**Films with (10-10) faces: electron affinity, band gap and ionisation energy**

Using CP2K at the PBE+D4 level, we have calculated the electron affinity, band gap and ionisation energy of 6 films with (10-10) faces, and the table below sets them side by side. Before these calculations were made, the crystal structures had been relaxed with a different method, PBEsol.

```
crystal      crystal structure             film  electron affinity (eV)  band gap (eV)  ionisation energy (eV)
SiC(10-10)              P6_3mc  5.3 Å, H-capped                    1.71          3.393                    5.11
GaN(10-10)            wurtzite            5.5 Å                    3.75          1.944                    5.70
ZnTe(10-10)           wurtzite           14.8 Å                    3.42          1.641                    5.06
ZnS(10-10)              P6_3mc            7.6 Å                    4.05          1.002                    5.06
ZnO(10-10)            wurtzite           11.2 Å                    4.88          0.958                    5.84
BP(10-10)             wurtzite           16.5 Å                    4.50          0.501                    5.00
```

We can see a general tendency here: where the electron affinity is larger, the band gap is mostly smaller. Looking closely, GaN(10-10) and ZnTe(10-10) do not fit the pattern. The electron affinity is 3.75 eV for GaN(10-10) and 3.42 eV for ZnTe(10-10), while the band gap is 1.944 eV for GaN(10-10) and 1.641 eV for ZnTe(10-10), so the band gap of GaN(10-10) is larger. In the table, ZnO(10-10) has the largest electron affinity and SiC(10-10) the smallest, with values of 4.88 eV and 1.71 eV respectively.